**Results of a calculation of minimum direct gaps for crystals that contain silicon**

For this numerical experiment the minimum direct gaps of 15 crystals that contain silicon were calculated with HSE06, using VASP, and the results are collected in the following table. The crystal structures were taken from an earlier relaxation with PBEsol. The mean atomic mass in the table is not a result of the calculations but follows directly from the chemical formula.

```
crystal,structure,mean atomic mass (u),minimum direct gap (eV)
SiGeO4,C2,27.5,6.324
SiC,wurtzite,20.0,5.083
Si3SnO8,P3m1,27.6,5.028
TiSi5N8,F-43m,21.5,4.634
Ca2TiSiO6,P4/mmm,25.2,4.037
SiGeSn2O8,P2/m,38.8,3.299
SiC3,P-4m2,16.0,2.822
TiSiO4,Cmmm,23.3,2.648
VCoSi,half-Heusler,46.0,1.976
SiSnSe4,C2,77.1,1.878
CaGaSiH,P3m1,34.7,1.812
SiGe2,P-3m1,57.8,1.386
SiGe5,Imm2,65.2,1.286
SiGe4,R-3m,63.7,1.072
SiGeSn2,P-4m2,84.5,0.655
```

As a rule, though not without exceptions, the crystals with a higher mean atomic mass are those with a smaller minimum direct gap. Not all crystals follow the trend, as SiGeO4 and SiC3 show. The mean atomic mass is higher for SiGeO4 (27.5 u versus 16.0 u), but the minimum direct gap of SiGeO4, 6.324 eV, is larger than that of SiC3, 2.822 eV. If only the 5 crystals that contain oxygen are considered, the average minimum direct gap is 4.267 eV, whereas the other crystals give an average of 2.260 eV.